# Results for point defects in crystals that contain platinum: density of states near the Fermi level, distance to the site's neighbours and change in volume per atom

The table lists the density of states near the Fermi level, distance to the site's neighbours and change in volume per atom of 13 point defects in crystals that contain platinum, calculated with PBEsol in VASP.

| crystal | crystal structure | defect | DOS within 0.4 eV of the Fermi level (states/eV per atom) | mean distance to neighbours (Å) | change in volume (%) |
|---|---|---|---|---|---|
| Pt | fcc | 3.7% Ni | 1.550 | 2.726 | -1.0 |
| NiPtSi | half-Heusler | Cu-doped, cell of 24 atoms | 0.475 | 2.351 | -0.7 |
| Ni3PtSiGe | P3m1 | 16.7% Pd | 0.491 | 2.538 | -0.3 |
| PtTe | NiAs type | Li-doped, cell of 32 atoms | 0.523 | 2.823 | 0.1 |
| ZnCdPt2 | P4/mmm | In-doped, cell of 32 atoms | 0.229 | 2.880 | 0.2 |
| Ti2VPt | Heusler | Zn-doped, cell of 32 atoms | 1.000 | 2.650 | 0.3 |
| Pt2Si | I4/mmm | Al-doped, cell of 24 atoms | 0.283 | 2.501 | 0.3 |
| ZnPt3 | Cu3Au type | Au-doped, cell of 32 atoms | 0.753 | 2.765 | 0.4 |
| PtSb2 | Pa-3 | 6.25% Pb | 0.258 | 2.780 | 0.8 |
| La2AuPt | Amm2 | 25% Sr | 0.721 | 3.142 | 0.9 |
| CdPt3 | Cu3Au type | La-doped, cell of 32 atoms | 0.770 | 2.898 | 1.9 |
| Pd2Pt2GeSn | Pmmm | 25% In | 0.364 | 2.895 | 2.3 |
| Ti3PtSi4 | Pm | 25% Al | 0.579 | 2.649 | 2.4 |

Of all entries, Pt with 3.7% Ni reaches the highest density of states near the Fermi level with 1.550 states/eV per atom, while In-doped ZnCdPt2 stays at 0.229 states/eV per atom, the lowest value listed. The distance to the site's neighbours varies without a clear pattern when the crystals are ordered by density of states near the Fermi level.